**Results for magnesium vacancies: outward shift of the neighbours, maximum shift of a host atom and maximum atomic spin moment**

For 8 magnesium vacancies we calculated outward shift of the neighbours, maximum shift of a host atom and maximum atomic spin moment with LDA, using VASP, and collected the results in the table.

```
crystal	crystal structure	defect	mean outward shift of neighbours (Å)	max. shift of a host atom (Å)	max. spin moment of an atom (μB)
Mg4Se3S	R3m	Mg vacancy (site 2 of 4), cell of 31 atoms	0.08	0.33	0.335
MgZnO2	C2/m	Mg vacancy (site 2 of 2), cell of 31 atoms	0.21	0.29	0.344
Mg2SiSnN4	I-4	Mg vacancy (site 2 of 2), cell of 31 atoms	0.18	0.18	0.295
Na2MgC2O6	R-3	Mg vacancy, cell of 43 atoms	0.22	0.24	0.120
MgO	P4_2/mnm	Mg vacancy, cell of 31 atoms	0.23	0.33	0.339
MgGeN2	Pna2_1	Mg vacancy, cell of 31 atoms	0.17	0.25	0.268
MgSiO3	Pnma	Mg vacancy, cell of 39 atoms	0.07	0.12	0.215
Mg2TiGeO6	R3	Mg vacancy (site 1 of 2), cell of 39 atoms	0.10	0.15	0.175
```

The maximum atomic spin moment ranges from 0.120 μB for the Mg vacancy in Na2MgC2O6 up to 0.344 μB for the Mg vacancy in MgZnO2. In most pairs, the crystal with the larger maximum atomic spin moment also has the larger maximum shift of a host atom. The Mg vacancy in MgSiO3 and the Mg vacancy in Na2MgC2O6 go against this. The maximum atomic spin moment is 0.215 μB for the Mg vacancy in MgSiO3 and 0.120 μB for the Mg vacancy in Na2MgC2O6, while the maximum shift of a host atom is 0.12 Å for the Mg vacancy in MgSiO3 and 0.24 Å for the Mg vacancy in Na2MgC2O6, so the Mg vacancy in MgSiO3 has the smaller maximum shift of a host atom despite its larger maximum atomic spin moment.